Here are 8 crystals that contain germanium with their formation energy, mean nearest-neighbour distance and band gap. None of these numbers were measured. They come from revPBE+D3(BJ) calculations run in CP2K. The mean atomic mass is not a calculated result. It follows directly from each formula.

```
crystal           formation energy (eV/atom)  mean atomic mass (u)  mean nearest-neighbour distance (Å)  band gap (eV)
Si2GeN4 (P2_1/m)                     -0.7991                 26.40                                 1.74            3.9
Ge3N4 (P6_3/m)                       -0.0721                 39.13                                 1.84            2.2
MgGeP2 (I-42d)                       -0.2751                 39.72                                 2.37            1.7
Zn2GeP2Cl2 (C2)                      -0.2828                 48.03                                 2.31            0.4
GeSnAsP (Cm)                         -0.0199                 74.31                                 2.54            0.0
Si4GeSnC4 (R3m)                       0.2533                 35.17                                 1.94            0.0
GePbAs2 (R3m)                         0.1962                107.42                                 2.51            0.0
CaGe2Sn2 (P-3m1)                     -0.2640                 84.55                                 2.85            0.0
```

As a rule, the mean nearest-neighbour distance goes down as the band gap goes up. It is a tendency, not a law. MgGeP2 and Si4GeSnC4 go against the trend. The band gap is 1.7 eV for MgGeP2 and 0.0 eV for Si4GeSnC4. But the mean nearest-neighbour distance is 2.37 Å for MgGeP2 and 1.94 Å for Si4GeSnC4, so it is larger for MgGeP2. The band gaps here come from revPBE+D3(BJ). Such values are usually smaller than measured ones.